### Calculated maximum atomic spin moment and ionisation energy of films with (110) faces

The table below gives the maximum atomic spin moment and ionisation energy of 6 films with (110) faces, all calculated with PBE in the unnamed code.

```
crystal            crystal structure                    film  max. spin moment of an atom (μB)  ionisation energy (eV)
TiTaO4(110)                   I4_1md                   9.5 Å                               0.7                    4.38
Na2FeCoF6(110)                  C2/m                   8.9 Å                               3.4                    4.33
K2MgMnF6(110)                   C2/m                   6.2 Å                               3.9                    3.84
Cs2TlMoF6(110)                 Fm-3m                  13.5 Å                               1.7                    3.02
Na5La3Sm2O10(110)                  –  8 Å, Sm at the surface                               4.9                    2.94
Na5La3Dy2O10(110)                  –  8 Å, Dy at the surface                               4.8                    2.87
```

Of the crystals listed, Na5La3Sm2O10(110) has the largest maximum atomic spin moment, at 4.9 μB, and TiTaO4(110) the smallest, at 0.7 μB. The maximum atomic spin moment and the ionisation energy broadly move in opposite directions: where the former is larger, the latter is usually lower. One exception is Na2FeCoF6(110): its maximum atomic spin moment of 3.4 μB is larger than the 1.7 μB of Cs2TlMoF6(110), but its ionisation energy, 4.33 eV, is higher than that of Cs2TlMoF6(110), 3.02 eV. A mean maximum atomic spin moment of 4.4 μB is found for the 3 crystals that contain sodium, and one of 2.1 μB for the remainder.